The following table summarises calculated density of states near the Fermi level, maximum shift of a host atom and outward shift of the neighbours for 6 carbon vacancies, obtained with PBEsol in VASP.

| crystal | crystal structure | defect | DOS within 0.4 eV of the Fermi level (states/eV per atom) | max. shift of a host atom (Å) | mean outward shift of neighbours (Å) |
|---|---|---|---|---|---|
| BaPd2TeC | P4mm | C vacancy, cell of 29 atoms | 0.44 | 0.3 | 0.06 |
| ZrTa7C8 | I4/mmm | C vacancy (site 3 of 4), cell of 31 atoms | 0.33 | 0.1 | 0.06 |
| TaW2C3 | P-6m2 | C vacancy (next to 6 W), cell of 23 atoms | 0.35 | 0.0 | 0.02 |
| Ta6C2N | P312 | C vacancy (site 1 of 2), cell of 26 atoms | 0.43 | 0.0 | -0.01 |
| Si3C | P-4m2 | C vacancy, cell of 31 atoms | 0.26 | 0.3 | -0.16 |
| Si3GeSnC3 | P3m1 | C vacancy (site 2 of 3), cell of 31 atoms | 0.17 | 1.3 | -0.27 |

The density of states near the Fermi level and the outward shift of the neighbours broadly rise together. Where the density of states near the Fermi level is higher, the outward shift of the neighbours is usually larger too. The trend does not hold for every pair. For the C vacancy in Ta6C2N the density of states near the Fermi level is 0.43 states/eV per atom, higher than the 0.33 states/eV per atom of the C vacancy in ZrTa7C8, but the outward shift of the neighbours of the C vacancy in Ta6C2N is -0.01 Å, which is smaller than the 0.06 Å found for the C vacancy in ZrTa7C8. For the 3 crystals that contain tantalum, the outward shift of the neighbours averages 0.02 Å. The remaining entries average -0.12 Å.